**Point defects in crystals that contain gallium: maximum gap near the Fermi level and distance to the site's neighbours**

Below are r2SCAN results for 18 point defects in crystals that contain gallium. The calculations were run in the unnamed plane-wave code and give the maximum gap near the Fermi level and distance to the site's neighbours of each crystal.

| crystal | crystal structure | defect | max. gap near the Fermi level (eV) | mean distance to neighbours (Å) |
|---|---|---|---|---|
| LuGaO3 | P6_3cm | Sn-doped, cell of 30 atoms | 2.7 | 2.254 |
| Al5GaN6 | P3m1 | C-doped, cell of 48 atoms | 3.3 | 1.956 |
| AlGa3As2P2 | Cm | Zn-doped, cell of 32 atoms | 1.6 | 2.384 |
| AlGa4InAs6 | Cm | Si-doped, cell of 36 atoms | 0.9 | 2.430 |
| GaIn2AsP2 | Cc | 8.33% Sn | 0.8 | 2.618 |
| GaN | wurtzite | 12.5% Si | 2.4 | 1.789 |
| AgGaS2 | I-42d | Pb-doped, cell of 64 atoms | 0.7 | 2.656 |
| Al2Ga4AsP5 | Pmm2 | 25% Cd | 1.4 | 2.568 |
| LaGaSe2O | Pca2_1 | Zn-doped, cell of 40 atoms | 2.1 | 2.442 |
| Ga5InN6 | P3m1 | As-doped, cell of 36 atoms | 1.1 | 2.296 |
| GaAlAs2 | Pmn2_1 | S-doped, cell of 32 atoms | 1.5 | 2.466 |
| Al2GaB2N5 | R3m | Cd-doped, cell of 40 atoms | 2.7 | 2.071 |
| Ga2InN3 | P3m1 | Mg-doped, cell of 36 atoms | 1.0 | 2.025 |
| Ga3InO6 | Cm | F-doped, cell of 30 atoms | 2.3 | 2.122 |
| GaInO3 | P6_3/mmc | 12.5% Al | 2.3 | 1.878 |
| Al3Ga4Sb7 | Cm | Te-doped, cell of 42 atoms | 0.9 | 2.770 |
| Al2Ga5Sb7 | Imm2 | Si-doped, cell of 28 atoms | 0.5 | 2.641 |
| GaCuHg2Se4 | I-42m | Sb-doped, cell of 32 atoms | 0.3 | 2.808 |

Maximum gap near the Fermi level and distance to the site's neighbours tend to move in opposite directions. Where the maximum gap near the Fermi level is larger, the distance to the site's neighbours is usually smaller. Zn-doped LaGaSe2O and Mg-doped Ga2InN3 run against this trend. Zn-doped LaGaSe2O has the larger maximum gap near the Fermi level (2.1 eV against 1.0 eV). Yet its distance to the site's neighbours is larger, at 2.442 Å against 2.025 Å.